**Table of density and mean nearest-neighbour distance for crystals that contain hafnium**

For 9 crystals that contain hafnium, I calculated the density and mean nearest-neighbour distance with PBEsol in the unnamed plane-wave code, and the results are in the table below. Keep in mind that the mean atomic mass comes from the formula, not from the calculations.

```
crystal    structure  density (g/cm³)  mean nearest-neighbour distance (Å)  mean atomic mass (u)
HfV2N3         P-3m1              9.4                               2.0947                 53.73
HfTaSi4       P2_1/m              8.6                               2.5341                 78.63
Hf2V2SiGe       P4mm              9.8                               2.5881                 93.26
HfCd          P4/nmm             11.7                               3.0244                145.45
Hf3WC4        P4/mmm             13.7                               2.2227                 95.92
HfTiWC         P-6m2             12.0                               2.3308                105.55
K4HfCO6         Imm2              3.5                               1.9414                 36.91
HfVCo2        P4/mmm             10.7                               2.5969                 86.82
Hf3TiC4       P4/mmm             11.2                               2.2222                 78.92
```

- HfCd has the largest mean nearest-neighbour distance in the table, at 3.0244 Å, and K4HfCO6 the smallest, at 1.9414 Å.
- Where the mean nearest-neighbour distance is larger, the mean atomic mass tends to be higher too.
- HfVCo2 doesn't follow this. Its mean nearest-neighbour distance is larger than that of HfTiWC (2.5969 Å against 2.3308 Å), yet its mean atomic mass, 86.82 u, is lower than the 105.55 u of HfTiWC.
- Comparing HfTaSi4 with Hf3WC4 also breaks the pattern. With 2.5341 Å, HfTaSi4 has the larger mean nearest-neighbour distance of the two (against 2.2227 Å for Hf3WC4), while its mean atomic mass of 78.63 u is lower than the 95.92 u of Hf3WC4.